Results for crystals that contain sulfur: minimum direct gaps

We calculated the minimum direct gaps of 12 crystals that contain sulfur with HSE06+D3(BJ). The runs were done in VASP 6.6.1. The table below collects the results. Structural relaxation preceded these calculations and used PBE+D3(BJ). The mean atomic mass follows from the composition. It is not an output of the calculations.

<table>
<tr><th>crystal</th><th>minimum direct gap (eV)</th><th>mean atomic mass (u)</th></tr>
<tr><td>Sn3Se2S4 (Cm)</td><td>1.651</td><td>71.37</td></tr>
<tr><td>SnS2 (I-42d)</td><td>2.652</td><td>60.94</td></tr>
<tr><td>Cd3SeS2 (P-3m1)</td><td>1.423</td><td>80.05</td></tr>
<tr><td>Al4TeSeS2 (P3m1)</td><td>1.917</td><td>47.33</td></tr>
<tr><td>SnS2 (P6_3mc)</td><td>2.232</td><td>60.94</td></tr>
<tr><td>BiSbS3 (Cm)</td><td>0.819</td><td>85.38</td></tr>
<tr><td>Bi2Sb2Te2Se3S (Pm)</td><td>0.915</td><td>118.57</td></tr>
<tr><td>Sb4Se3S3 (Pm)</td><td>1.530</td><td>82.01</td></tr>
<tr><td>SnS2 (CdI2 type)</td><td>2.671</td><td>60.94</td></tr>
<tr><td>La2SeS2 (P-3m1)</td><td>2.969</td><td>84.18</td></tr>
<tr><td>InS (P-6m2)</td><td>1.626</td><td>73.44</td></tr>
<tr><td>Bi2TeSeS (R3m)</td><td>0.537</td><td>131.32</td></tr>
</table>

Crystals with a higher mean atomic mass tend to have a smaller minimum direct gap. The trend is not strict. An exception appears for La2SeS2 and Sn3Se2S4. Their mean atomic masses are 84.18 u and 71.37 u, so the mean atomic mass of La2SeS2 is higher. Their minimum direct gaps are 2.969 eV and 1.651 eV, so the minimum direct gap of La2SeS2 is larger. At 2.969 eV, La2SeS2 shows the largest minimum direct gap of the set. Bi2TeSeS shows the smallest, with 0.537 eV. The results say nothing about whether all of these crystals can be made. Several may exist only on paper.